Using VASP 6.6.1 at the r2SCAN+rVV10 level, I obtained the band gaps for 7 crystals that contain oxygen, as tabulated below. The structures used here had been relaxed beforehand with PBEsol, a different method. I list the mean atomic mass for reference. It follows from the chemical formula rather than from the calculations.

```json
[
  {"crystal": "Zn4S3O (P3m1)", "mean atomic mass (u)": 46.71, "band gap (eV)": 1.222},
  {"crystal": "NdMnO3 (cubic perovskite)", "mean atomic mass (u)": 49.44, "band gap (eV)": 0.000},
  {"crystal": "BaSrTi2O6 (Fm-3m)", "mean atomic mass (u)": 41.67, "band gap (eV)": 2.221},
  {"crystal": "NaReO4 (I4_1/a)", "mean atomic mass (u)": 45.53, "band gap (eV)": 3.816},
  {"crystal": "LaYTa2O8 (C2)", "mean atomic mass (u)": 59.81, "band gap (eV)": 4.457},
  {"crystal": "HfSi3O8 (Immm)", "mean atomic mass (u)": 32.56, "band gap (eV)": 4.255},
  {"crystal": "HfSiO4 (Cmmm)", "mean atomic mass (u)": 45.10, "band gap (eV)": 2.411}
]
```

Sorting the crystals by band gap reveals no clear pattern in the mean atomic mass. I find the largest band gap for LaYTa2O8 and the smallest for NdMnO3, at 4.457 eV and 0.000 eV respectively.